Lattice parameter a and density of crystals of the CsCl type

Take 7 crystals of the CsCl type. Their lattice parameter a and density were worked out with r2SCAN+D3(BJ) in VASP, and that is what the table shows.

\begin{tabular}{lrr}
\hline
crystal & a (Å) & density (g/cm³) \\
\hline
AlAu & 3.161 & 11.77 \\
LiCl & 3.226 & 2.10 \\
YCl & 3.432 & 5.11 \\
HgCl & 3.582 & 8.53 \\
HgI & 3.928 & 8.97 \\
BiI & 4.009 & 8.65 \\
CsBr & 4.286 & 4.49 \\
\hline
\end{tabular}

As far as this table goes, the density and the lattice parameter a have no clear connection. Of all the crystals here, the lattice parameter a is largest for CsBr (4.286 Å) and smallest for AlAu (3.161 Å). Averaged over the 3 crystals that contain chlorine, the lattice parameter a is 3.413 Å. For the remaining ones it is 3.846 Å.